For 13 crystals that contain oxygen, the table gives the formation energy, density and minimum direct gap as calculated in GPAW at the PBEsol level.

| crystal | structure | formation energy (eV/atom) | density (g/cm³) | minimum direct gap (eV) |
|---|---|---|---|---|
| Ag3BiO3 | R3c | -0.41 | 8.457 | 1.65 |
| Zn2SnO4 | spinel | -1.48 | 6.474 | 0.46 |
| ScAgO2 | R3m | -2.21 | 5.951 | 1.94 |
| MgCd3O4 | P-4m2 | -1.40 | 5.913 | 0.16 |
| ZrTiSn2O6 | Pmm2 | -2.41 | 5.821 | 1.45 |
| KTi2BiO6 | Pmm2 | -2.52 | 5.816 | 2.89 |
| NaTi2BiO6 | P4mm | -2.47 | 5.750 | 2.44 |
| MgZnO2 | I4_1/amd | -2.07 | 5.293 | 3.11 |
| YOF | P4/nmm | -3.95 | 5.288 | 5.34 |
| YAsO4 | I4_1/amd | -2.43 | 4.824 | 3.83 |
| HfSi2O6 | C222 | -2.90 | 3.547 | 5.16 |
| TiC3O8 | C2 | -1.46 | 3.320 | 2.55 |
| SiO2 | P2_13 | -2.76 | 2.179 | 5.66 |

Crystals with a higher density mostly have a smaller minimum direct gap. Ag3BiO3 and MgCd3O4 run counter to this tendency. The density of Ag3BiO3 (8.457 g/cm³) exceeds that of MgCd3O4 (5.913 g/cm³), whereas the minimum direct gap of Ag3BiO3 (1.65 eV) is larger than that of MgCd3O4 (0.16 eV).

Likewise, the minimum direct gap of YOF is larger than that of TiC3O8 (5.34 eV against 2.55 eV), even though YOF has the higher density, 5.288 g/cm³ against 3.320 g/cm³. Averaged over the 3 crystals that contain bismuth, the density is 6.674 g/cm³. For the rest it is 4.861 g/cm³. The density ranges from 2.179 g/cm³ for SiO2 to 8.457 g/cm³ for Ag3BiO3.